The table lists the mean nearest-neighbour distance, bulk modulus and Young's modulus of 21 crystals that contain nitrogen, calculated with PET-OMAD-S in UPET 0.3.1.

```
crystal,mean nearest-neighbour distance (Å),bulk modulus (GPa),Young's modulus (GPa)
La4PN3 (Pm-3m),2.749,141.13,128.8
Ga2In5As6N (R3m),2.466,60.30,70.0
Zr4AsN3 (Pm-3m),2.412,189.47,261.6
HfN (WC type),2.279,247.28,343.8
Y2ScAlN4 (R3m),2.266,185.46,284.8
Ga2In2As3N (Fmm2),2.231,73.18,92.0
TaWMo2N4 (Pmm2),2.168,337.17,384.4
ZrSiCN (P4/mmm),2.167,191.43,333.7
TaNb4VN6 (Amm2),2.150,299.57,438.2
HfTi5CN5 (P3m1),2.123,257.35,407.9
Nb4CN4 (I4/m),2.109,261.05,356.8
TaVN2 (Imm2),2.100,311.22,542.0
ScAl3N4 (Pm-3m),2.094,248.68,466.6
Ti2MoN3 (I4/mmm),2.091,273.62,312.9
TiWN (Cm),2.063,257.68,316.2
Ga7As3N4 (R3m),2.060,101.90,111.2
TiMoN (P2_1/c),2.021,213.93,238.4
ScAl2In3N6 (P3m1),2.008,150.96,157.0
YAlGaInN4 (Cm),1.977,140.10,123.9
MgZrAl4N6 (Cm),1.914,170.14,218.4
AlB3N4 (Cm),1.597,300.11,516.1
```

At the two ends of the range in mean nearest-neighbour distance stand La4PN3, with 2.749 Å, and AlB3N4, with 1.597 Å. No clear relation between mean nearest-neighbour distance and bulk modulus is apparent in this table. TiWN and Ga7As3N4 are close in mean nearest-neighbour distance, at 2.063 Å and 2.060 Å, yet well apart in bulk modulus, at 257.68 GPa and 101.90 GPa.

Not all of these crystals need be attainable in practice. Calculations of this type cannot decide that, and some exist only on paper.